Here we collect the defect formation energy, maximum shift of a host atom and outward shift of the neighbours of 10 zinc vacancies. Every value was calculated with PBEsol, using VASP.

| crystal | crystal structure | defect | defect formation energy (eV) | max. shift of a host atom (Å) | mean outward shift of neighbours (Å) |
|---|---|---|---|---|---|
| MgZn4O5 | R3m | Zn vacancy (site 1 of 4), cell of 29 atoms | 5.5 | 0.24 | 0.216 |
| MgZn3O4 | Amm2 | Zn vacancy (site 1 of 2), cell of 31 atoms | 5.8 | 0.23 | 0.204 |
| MgZn2CdO4 | P3m1 | Zn vacancy (site 1 of 2), cell of 31 atoms | 5.6 | 0.18 | 0.172 |
| ZnCO3 | R-3c | Zn vacancy, cell of 39 atoms | 5.4 | 0.18 | 0.135 |
| ZnCdSe2 | P-4m2 | Zn vacancy, +3% biaxial strain in the (001) plane, cell of 31 atoms | 3.3 | 0.12 | −0.059 |
| ZnCdSeS | R3m | Zn vacancy, cell of 27 atoms | 3.6 | 0.17 | −0.103 |
| ZnGa2S4 | I-4 | Zn vacancy, cell of 34 atoms | 4.1 | 0.13 | −0.118 |
| MgZn5Se3S3 | P3m1 | Zn vacancy (site 4 of 5), cell of 35 atoms | 3.5 | 0.16 | −0.149 |
| Zn6Te3Se2S | Pm | Zn vacancy (site 3 of 6), cell of 23 atoms | 2.2 | 0.31 | −0.222 |
| Zn2TeSe | R3m | Zn vacancy (next to 1 Se and 3 Te), cell of 27 atoms | 2.0 | 0.29 | −0.251 |

The defect formation energy and the outward shift of the neighbours mostly go up together in this table: a higher defect formation energy usually comes with a larger outward shift of the neighbours. Not all crystals follow this pattern. The defect formation energy is higher for the Zn vacancy in ZnGa2S4 (4.1 eV) than for the Zn vacancy in ZnCdSe2 (3.3 eV), whereas the outward shift of the neighbours of the Zn vacancy in ZnGa2S4 (−0.118 Å) is smaller than that of the Zn vacancy in ZnCdSe2 (−0.059 Å). No crystal here goes above the defect formation energy of the Zn vacancy in MgZn3O4, which is 5.8 eV, or below that of the Zn vacancy in Zn2TeSe, which is 2.0 eV. The mean defect formation energy is 5.6 eV among the 4 crystals that contain oxygen, compared with 3.1 eV among the rest. All defects here are neutral. Their energies refer to atoms exchanged with the pure elements.